Calculations with r2SCAN in GPAW give the gap between filled and empty levels and maximum atomic spin moment shown here. The set holds 10 point defects in crystals that contain sulfur.

```
crystal     crystal structure                        defect  gap between filled and empty levels (eV)  max. spin moment of an atom (μB)
ZnS                    P6_3mc    Rh-doped, cell of 36 atoms                                      0.84                              1.81
InS                         –                5.56% P, sheet                                      0.63                              0.22
AgGaS2                  I-42d                        25% Pt                                      0.23                              0.53
Cr2S3                     R-3    As-doped, cell of 30 atoms                                      0.37                              2.77
Ag3AsS3                   R3c                        25% Si                                      0.60                              0.24
MgIn4CdS8               F-43m                      12.5% Zn                                      0.00                              0.08
W2Mo2Se3S5                  –                16.7% I, sheet                                      0.58                              0.71
GeS2                     Fdd2    Br-doped, cell of 36 atoms                                      0.90                              0.17
AlGaTeS2                 Imm2     I-doped, cell of 30 atoms                                      0.30                              0.13
FeS2                     Pnnm  Fe vacancy, cell of 47 atoms                                      0.20                              0.62
```

In this table, gap between filled and empty levels and maximum atomic spin moment show no clear relation. Of all the crystals here, As-doped Cr2S3 has the largest maximum atomic spin moment. Its value is 2.77 μB. The smallest maximum atomic spin moment is that of MgIn4CdS8 with 12.5% Zn, 0.08 μB.